# Computed band gap and net spin moment per atom, films that contain oxygen

This table holds band gap and net spin moment per atom of 13 films that contain oxygen, each computed with r2SCAN using the unnamed code.

```
crystal            crystal structure                     film  band gap (eV)  net moment per atom (μB)
SrCoGe2O6(001)                  C2/c                    7.9 Å            1.8                     0.300
TaCrO4(110)                   I4_1md                    9.3 Å            1.8                     0.500
Zn2CuAs2O8(001)                  P-1                    6.3 Å            1.7                     0.077
V2Mn2O7(010)                    C2/m                    4.3 Å            1.0                     0.909
Ba3IrO6(010)                    C2/m                   12.0 Å            0.5                     0.300
CrIn2TeO8(010)                  Cmmm                    6.9 Å            0.4                     0.167
CoCu2O3(100)                       –   8 Å, Co at the surface            0.2                     0.832
VO2(101)                    P4_2/mnm                   11.9 Å            0.0                     0.333
CrAg2O2(10-10)                 P-3m1                    5.0 Å            0.0                     0.532
NaCr2Ag3O4(10-10)                  –  10 Å, Na at the surface            0.0                     0.569
MnZn2CdO4(110)                     –   9 Å, Mn at the surface            0.0                     0.622
Ca3V3S2O7(100)                     –    8 Å, S at the surface            0.0                     0.200
InMoO4(010)                     Cmmm                    6.8 Å            0.0                     0.167
```

This table shows no consistent relation between the band gap and the net spin moment per atom. The net spin moment per atom ranges from 0.077 μB for Zn2CuAs2O8(001) to 0.909 μB for V2Mn2O7(010).